Volume per atom and density of crystals of four elements

We calculate the volume per atom and density of 8 crystals of four elements. We use MACE-MPA-0 and run the calculations in MACE 0.3.16. The table below shows the results. We list the mean atomic mass for comparison. It comes from the formula, not from the calculations.

```
crystal     structure  volume per atom (Å³)  density (g/cm³)  mean atomic mass (u)
ZrTi2NbSi4         Pm                15.747            5.170                  49.0
Zr2TiMoSi8       Amm2                15.467            4.929                  45.9
SrCaZr2O6       I-42m                14.018            4.811                  40.6
Sc2Hf3BC4         R3m                13.147            8.642                  68.4
ZrHfNb2N4        Pmm2                11.347            9.358                  63.9
Al2SnPbO6         R32                11.052            7.150                  47.6
NbMoCN            R3m                10.731            8.312                  53.7
HfMo5CN5         P3m1                10.432            9.820                  61.7
```

The volume per atom of ZrTi2NbSi4 is 15.747 Å³. This is the largest value here. The smallest value belongs to HfMo5CN5, at 10.432 Å³. The volume per atom and the density tend to move in opposite directions. A larger volume per atom usually goes with a lower density.

SrCaZr2O6 has a volume per atom of 14.018 Å³ and a density of 4.811 g/cm³. ZrTi2NbSi4 has a larger volume per atom, 15.747 Å³. Its density, 5.170 g/cm³, is nonetheless higher. This pair goes against the trend. Why is ZrTi2NbSi4 denser than SrCaZr2O6 when its atoms take more room? The mean atomic mass of ZrTi2NbSi4 is 49.0 u, while that of SrCaZr2O6 is 40.6 u. Since density is mass divided by volume per atom, this larger mass outweighs the larger volume. These calculations do not show whether all of these crystals can be made. Some of them exist only on paper.